Calculations with PBE+D3 in SIESTA 5.4.2 supplied the minimum direct gap and mean nearest-neighbour distance of the 12 crystals that contain silver shown in the table.

```
crystal	minimum direct gap (eV)	mean nearest-neighbour distance (Å)
Zn2GaAgO4 (P2/m)	0.76	2.028
LiAgO (I4/mmm)	1.72	1.981
LiAgCl2 (R-3m)	3.10	2.631
Ag2BrF (P4/nmm)	1.77	2.395
Ag3AsO3 (R3c)	2.14	2.011
BaAg2S2 (P-3m1)	1.11	2.757
AgP2 (P2_1/c)	0.73	2.305
InAgP2O6 (C2)	1.59	1.740
Ag3SbO3 (R3c)	1.97	2.113
LiAgF2 (R-3m)	2.96	2.048
AgAuIBr (P3m1)	0.21	2.830
LiAgF2 (Pmn2_1)	1.76	1.985
```

The minimum direct gap does not follow the mean nearest-neighbour distance in any evident manner here.

These calculations do not show whether every crystal listed can actually be made. Some are known only on paper.